The table below holds calculated values of volume per atom, transverse speed of sound, formation energy and maximum zone-centre phonon frequency without LO shift for 10 crystals that contain niobium. All of them come from MACE-MPA-0 runs in MACE 0.3.16.

| crystal | structure | volume per atom (Å³) | transverse speed of sound (km/s) | formation energy (eV/atom) | max. phonon at Γ, no LO shift (cm⁻¹) |
|---|---|---|---|---|---|
| ZrNbMo2 | Heusler | 17.9 | 1.69 | -0.009 | 192 |
| HfTaNbRu3 | P4mm | 16.4 | 1.86 | -0.432 | 177 |
| Y2ScNbO7 | Cm | 16.4 | 2.97 | -3.418 | 823 |
| NbVMn | Imma | 14.4 | 3.23 | -0.235 | 274 |
| LaMg2NbO6 | C2/m | 13.9 | 3.03 | -2.894 | 743 |
| ZrNbC2 | P-3m1 | 12.8 | 3.88 | -0.257 | 536 |
| TaNbO4 | Pmn2_1 | 12.2 | 2.99 | -2.688 | 624 |
| Hf2TaNbC4 | C2/m | 11.8 | 4.23 | -0.857 | 696 |
| ZrHfNbN3 | P2_1/m | 11.7 | 3.44 | -1.540 | 546 |
| ZrNb3C2N2 | Pm | 11.7 | 3.41 | -0.636 | 528 |

The table shows a tendency for the transverse speed of sound to decrease as the volume per atom increases. NbVMn breaks the pattern relative to TaNbO4. Its volume per atom is larger (14.4 Å³ against 12.2 Å³), and still its transverse speed of sound is higher (3.23 km/s against 2.99 km/s).

The transverse speed of sound ranges from 1.69 km/s for ZrNbMo2 to 4.23 km/s for Hf2TaNbC4. We split the table: the 3 crystals that contain carbon average 3.84 km/s in transverse speed of sound, the others 2.74 km/s.